The table below gives the lattice parameter a and formation energy of 8 crystals of space group P3m1 that contain nitrogen, calculated with WC in GPAW.

```
crystal	a (Å)	formation energy (eV/atom)
GaBSbN	3.452	0.07
InSiCN	3.250	-0.09
GaSiCN	3.136	-0.42
MgGeN2	3.213	-0.44
Al3P2N	3.609	-0.60
InAlN2	3.307	-0.62
AlSiCN	3.099	-0.83
ScAlGa2N4	3.259	-1.01
```

There is no evident connection here between formation energy and lattice parameter a.

Calculations of this kind do not show whether all of these crystals can be made, and some of them exist only on paper.